Calculated band gaps for crystals that contain nitrogen

I calculated the band gaps of 20 crystals that contain nitrogen with PBE, using Quantum ESPRESSO, and the table lists the results. The structures used here had been relaxed beforehand with LDA, not with the method of the calculations themselves. I did not calculate the mean atomic mass: it follows from the formula alone.

| crystal | structure | band gap (eV) | mean atomic mass (u) |
|---|---|---|---|
| ScAl2InN4 | Pmmm | 2.05 | 34 |
| YScGaN3 | P3m1 | 0.77 | 41 |
| MgGeN2 | R3m | 0.49 | 31 |
| Al4Sb3N | Amm2 | 0.00 | 61 |
| B3PN2 | Imm2 | 0.57 | 15 |
| CrWMo2N4 | P-3m1 | 0.00 | 60 |
| ScAlN2 | R-3m | 0.49 | 25 |
| Hf3CN2 | P-3m1 | 0.00 | 96 |
| NbCrMo2N4 | P-3m1 | 0.00 | 49 |
| Ge5SnN8 | R-3m | 1.58 | 42 |
| ScAlGa2In2N6 | P1 | 1.96 | 44 |
| Nb2N | P-31m | 0.00 | 67 |
| HfSi4GeN8 | R3m | 1.62 | 34 |
| Zn4Si3GeN8 | P-4 | 3.11 | 33 |
| GaN | wurtzite | 2.12 | 42 |
| MoN | P6_3mc | 0.00 | 55 |
| HfCrW2N2 | P4mm | 0.00 | 104 |
| BN | wurtzite | 5.15 | 12 |
| VCrMo2N4 | P-3m1 | 0.00 | 44 |
| P3N5 | Imm2 | 2.70 | 20 |

A mean band gap of 0.00 eV for the 4 crystals that contain molybdenum stands against a mean of 1.41 eV for all others. Where one crystal has a higher mean atomic mass than another, its band gap is usually smaller. GaN has a higher mean atomic mass than ScAlN2 (42 u against 25 u), yet its band gap is larger: 2.12 eV against 0.49 eV.